Band gap, electron affinity and ionisation energy in a set of films with (11-20) faces

The band gap, electron affinity and ionisation energy tabulated here were calculated for 9 films with (11-20) faces. The calculations used HSE06@PBE and were run in GPAW. The crystal structures were relaxed beforehand with PBE, a different method from the one used for the values here.

```json
[
  {"crystal": "Al2O3(11-20)", "crystal structure": "R-3", "film": "9.7 Å", "band gap (eV)": 5.4, "electron affinity (eV)": 3.281, "ionisation energy (eV)": 8.711},
  {"crystal": "LiNbO3(11-20)", "crystal structure": "R3c", "film": "10.4 Å", "band gap (eV)": 5.0, "electron affinity (eV)": 2.801, "ionisation energy (eV)": 7.839},
  {"crystal": "La2WO6(11-20)", "crystal structure": "R-3", "film": "9.6 Å", "band gap (eV)": 4.8, "electron affinity (eV)": 2.203, "ionisation energy (eV)": 6.992},
  {"crystal": "CdS(11-20)", "crystal structure": "–", "film": "8 Å, S at the surface", "band gap (eV)": 2.7, "electron affinity (eV)": 4.112, "ionisation energy (eV)": 6.799},
  {"crystal": "CaHCl(11-20)", "crystal structure": "P6_3/mmc", "film": "7.7 Å", "band gap (eV)": 4.7, "electron affinity (eV)": 1.135, "ionisation energy (eV)": 5.816},
  {"crystal": "Ga3InP4(11-20)", "crystal structure": "P3m1", "film": "9.9 Å", "band gap (eV)": 2.1, "electron affinity (eV)": 3.628, "ionisation energy (eV)": 5.770},
  {"crystal": "MgSiN2(11-20)", "crystal structure": "R3m", "film": "9.3 Å", "band gap (eV)": 2.8, "electron affinity (eV)": 2.842, "ionisation energy (eV)": 5.684},
  {"crystal": "LaLuO3(11-20)", "crystal structure": "P3m1", "film": "7.5 Å", "band gap (eV)": 4.4, "electron affinity (eV)": 1.127, "ionisation energy (eV)": 5.482},
  {"crystal": "Al2GaSb3(11-20)", "crystal structure": "P3m1", "film": "8.8 Å", "band gap (eV)": 1.3, "electron affinity (eV)": 3.780, "ionisation energy (eV)": 5.064}
]
```

Taken as a whole, the table suggests that a larger band gap usually accompanies a higher ionisation energy. CdS(11-20) and LaLuO3(11-20) illustrate an exception: the ionisation energy of CdS(11-20) (6.799 eV) is higher than that of LaLuO3(11-20) (5.482 eV), but the band gap of CdS(11-20) (2.7 eV) is smaller than that of LaLuO3(11-20) (4.4 eV). If the table is divided according to whether the crystals contain oxygen, the 4 that do have a mean band gap of 4.9 eV and the rest 2.7 eV.